## Table of maximum gap near the Fermi level and maximum atomic spin moment for point defects in crystals that contain titanium

For each of 10 point defects in crystals that contain titanium, the file records the maximum gap near the Fermi level and maximum atomic spin moment as calculated with PBEsol using Quantum ESPRESSO 7.5.

```
crystal     crystal structure                               defect  max. gap near the Fermi level (eV)  max. spin moment of an atom (μB)
TiMnO3                    R3c  Mn-on-Ti antisite, cell of 40 atoms                               0.391                             3.726
Ti2MnNiO6                  R3           Ga-doped, cell of 40 atoms                               0.539                             3.752
Sr2TiO4                I4/mmm           Fe-doped, cell of 35 atoms                               0.660                             1.594
ZrTi2Pb3O9               Pmm2           Cu-doped, cell of 30 atoms                               0.687                             0.558
TiSiO4                   P2/c                              12.5% N                               0.895                             0.537
TiGeO3                      –    Al-doped, sheet, cell of 30 atoms                               1.757                             0.104
CdTiO3                    R-3                              16.7% N                               2.033                             0.527
HfTi2GeO8                  P3                              12.5% N                               2.632                             0.542
TiO2                    Fd-3m         Ti vacancy, cell of 23 atoms                               2.901                             0.685
BaTiSi3O9               P-6c2     H interstitial, cell of 29 atoms                               3.642                             0.404
```

Of the crystals listed, the Mn-on-Ti antisite in TiMnO3 has the smallest maximum gap near the Fermi level (0.391 eV) and the H interstitial in BaTiSi3O9 the largest (3.642 eV). Sorting the table by maximum atomic spin moment shows that the maximum gap near the Fermi level is mostly smaller where the maximum atomic spin moment is larger, though not in every case. The trend does not hold for the Ti vacancy in TiO2 and TiSiO4 with 12.5% N. Although the Ti vacancy in TiO2 has the larger maximum atomic spin moment of the two (0.685 μB versus 0.537 μB), its maximum gap near the Fermi level of 2.901 eV is larger than that of TiSiO4 with 12.5% N (0.895 eV). HfTi2GeO8 with 12.5% N is a further exception: its maximum atomic spin moment of 0.542 μB is larger than the 0.104 μB of Al-doped TiGeO3, yet its maximum gap near the Fermi level of 2.632 eV is larger than that of Al-doped TiGeO3 (1.757 eV). TiSiO4 with 12.5% N and HfTi2GeO8 with 12.5% N have nearly the same maximum atomic spin moment (0.537 μB and 0.542 μB) but clearly different values of maximum gap near the Fermi level (0.895 eV and 2.632 eV).